Calculated formation energy and density of states near the Fermi level of 10 crystals that contain copper are given below. Method: rVV10. Program: unnamed code.

```
crystal    structure  formation energy (eV/atom)  DOS within 0.2 eV of the Fermi level (states/eV per atom)
CsLiCuF4      P4/mmm                     -2.3170                                                        0.1
HfCdCu2O4       P4mm                     -1.3116                                                        0.2
CuSn3O4         P4mm                     -1.2021                                                        0.2
ZnCuO2        P2_1/m                     -1.0210                                                        0.2
CuAgAuSn        Pmmm                      0.0417                                                        0.3
CuGeSe2         P4mm                      0.0026                                                        0.3
Ga2CuS4        P-3m1                     -0.6044                                                        0.4
CuAgPdSn        Pmmm                     -0.1064                                                        0.4
CuBi       NiAs type                      0.1155                                                        0.4
CdCu2SiO4       P4mm                     -0.8179                                                        0.5
```

Density of states near the Fermi level and formation energy tend to rise together: where density of states near the Fermi level is higher, formation energy is mostly higher. CdCu2SiO4 and CuAgAuSn depart from this. The density of states near the Fermi level of CdCu2SiO4 is higher (0.5 states/eV per atom against 0.3 states/eV per atom), but its formation energy is lower (-0.8179 eV/atom against 0.0417 eV/atom). Formation energy: maximum 0.1155 eV/atom (CuBi), minimum -2.3170 eV/atom (CsLiCuF4).